## Crystals that contain selenium: minimum direct gaps

The minimum direct gaps shown here were calculated for 9 crystals that contain selenium with CP2K at the PBE level. The geometries come from a prior relaxation with r2SCAN. The mean atomic mass needs no calculation, since it follows from each formula.

| crystal | structure | mean atomic mass (u) | minimum direct gap (eV) |
|---|---|---|---|
| Rb2Se | antifluorite | 83.30 | 2.13 |
| Ge6Sn2TeSe7 | Pm | 84.60 | 0.35 |
| Zr3TiSe2O6 | Pm | 47.96 | 1.14 |
| Cs2Se | Fdd2 | 114.93 | 2.07 |
| Pb4Te2SeS | Pm | 149.38 | 0.27 |
| Ge2Sb2Te4Se | Cm | 108.68 | 0.38 |
| MgSe | zinc blende | 51.64 | 2.49 |
| K2SeOF4 | Cmcm | 31.14 | 5.22 |
| Zn2CdHg3Se3S3 | P31m | 98.17 | 0.17 |

Mean atomic mass and minimum direct gap mostly change in opposite directions, with higher mean atomic masses going along with smaller minimum direct gaps. Compare Cs2Se and Ge6Sn2TeSe7. With 114.93 u, the mean atomic mass of Cs2Se is higher than the 84.60 u of Ge6Sn2TeSe7, yet its minimum direct gap, 2.07 eV, is larger than 0.35 eV. The largest minimum direct gap belongs to K2SeOF4 with 5.22 eV, the smallest minimum direct gap to Zn2CdHg3Se3S3 with 0.17 eV.